# A table of computed mean nearest-neighbour distance and energy above the bulk for single layers that contain selenium

The table lists 11 single layers that contain selenium with their mean nearest-neighbour distance and energy above the bulk. We calculated these values with SevenNet-l3i5+D3(BJ), using SevenNet.

<table>
<tr><th>crystal</th><th>mean nearest-neighbour distance (Å)</th><th>energy above the bulk (J/m²)</th></tr>
<tr><td>WMoSe4</td><td>2.5369</td><td>0.56</td></tr>
<tr><td>GaIn5Se6</td><td>2.6183</td><td>0.28</td></tr>
<tr><td>SnSb2Te2Se2</td><td>2.9185</td><td>0.45</td></tr>
<tr><td>InCuP2Se6</td><td>2.3158</td><td>0.36</td></tr>
<tr><td>Sn2SeS3</td><td>2.6047</td><td>0.33</td></tr>
<tr><td>ZrHfSe2S2</td><td>2.5899</td><td>0.42</td></tr>
<tr><td>W3MoSe2S6</td><td>2.4295</td><td>0.56</td></tr>
<tr><td>Ga4Se3S</td><td>2.4217</td><td>0.31</td></tr>
<tr><td>Ga2SeS</td><td>2.4124</td><td>0.30</td></tr>
<tr><td>BiAsTeSe2</td><td>2.8050</td><td>0.33</td></tr>
<tr><td>BiSbSe3</td><td>2.8619</td><td>0.41</td></tr>
</table>

For the 3 crystals that contain gallium, the energy above the bulk averages 0.30 J/m². For the others, it averages 0.43 J/m². We find no clear trend between the energy above the bulk and the mean nearest-neighbour distance.